Calculated mean nearest-neighbour distance and band gap of sheets that contain rhodium

Using VASP at the PBE level, I obtained the mean nearest-neighbour distance and band gap for 7 sheets that contain rhodium, as tabulated below.

| crystal | mean nearest-neighbour distance (Å) | band gap (eV) |
|---|---|---|
| TaRhTe2S2 | 2.51 | 0.0 |
| TaRhTe4 | 2.71 | 0.0 |
| TaRhTe3S | 2.58 | 0.0 |
| VRhGeSnSe6 | 2.49 | 0.3 |
| VRhGeSnS6 | 2.35 | 0.4 |
| Ta2Rh2TeS7 | 2.42 | 0.4 |
| TaRhS4 | 2.39 | 0.5 |

I observe a tendency for the band gap to decrease as the mean nearest-neighbour distance increases, with some exceptions. An exception is found for TaRhS4 and VRhGeSnS6: the mean nearest-neighbour distance of TaRhS4 is larger (2.39 Å against 2.35 Å), yet its band gap is larger (0.5 eV against 0.4 eV). The mean nearest-neighbour distance ranges from 2.35 Å for VRhGeSnS6 to 2.71 Å for TaRhTe4.